The table below lists the volume per atom, maximum atomic spin moment and density of 7 crystals of space group I-4m2, calculated with r2SCAN in the unnamed code.

| crystal | volume per atom (Å³) | max. spin moment of an atom (μB) | density (g/cm³) |
|---|---|---|---|
| MnAuSb | 22.00 | 4.360 | 9.40 |
| MnCuSb | 18.76 | 4.195 | 7.09 |
| MnS | 21.30 | 4.128 | 3.39 |
| FeSbO4 | 12.35 | 3.840 | 5.41 |
| SrVNiAs2 | 19.76 | 1.547 | 5.83 |
| VSbO4 | 12.20 | 1.532 | 5.37 |
| ZrVN2Cl | 15.49 | 1.427 | 4.41 |

Crystals with a larger volume per atom mostly have a larger maximum atomic spin moment as well. An exception is MnS: its volume per atom is larger than that of MnCuSb (21.30 Å³ against 18.76 Å³), yet its maximum atomic spin moment is smaller (4.128 μB against 4.195 μB).